## A computational survey of elastic constant C12, minimum direct gap and shear modulus in crystals that contain hafnium

Here I report calculated elastic constant C12, minimum direct gap and shear modulus for 10 crystals that contain hafnium. All values come from r2SCAN calculations carried out in the unnamed plane-wave code.

| crystal | structure | C12 (GPa) | minimum direct gap (eV) | shear modulus (GPa) |
|---|---|---|---|---|
| SrHfO3 | cubic perovskite | 78 | 4.59 | 106.78 |
| Ba3Hf2PbO9 | P4/mmm | 81 | 1.67 | 95.29 |
| KLaHf2O6 | Fm-3m | 84 | 3.23 | 102.85 |
| Ba2ZrHfO6 | P4/mmm | 86 | 4.03 | 104.80 |
| Ba3ZrHf2O9 | P-3m1 | 95 | 4.17 | 106.20 |
| HfSiC2 | P6_3mc | 96 | 1.39 | 64.65 |
| BaSrHfSnO6 | P4/nmm | 110 | 3.25 | 104.92 |
| Mg4HfSiO8 | F-43m | 122 | 5.24 | 75.71 |
| Hf3Sn3N8 | P-6 | 123 | 1.58 | 24.37 |
| Hf3N4 | I-43d | 139 | 2.32 | 31.98 |

- Of all entries, Mg4HfSiO8 has the largest minimum direct gap (5.24 eV) and HfSiC2 the smallest (1.39 eV).
- Crystals with a larger minimum direct gap tend to have a higher shear modulus as well.
- Compare Mg4HfSiO8 and BaSrHfSnO6. The minimum direct gap of Mg4HfSiO8 is larger (5.24 eV against 3.25 eV), but its shear modulus is lower (75.71 GPa against 104.92 GPa), contrary to the tendency.
- The 7 crystals that contain oxygen have a mean minimum direct gap of 3.74 eV, against 1.76 eV for the rest.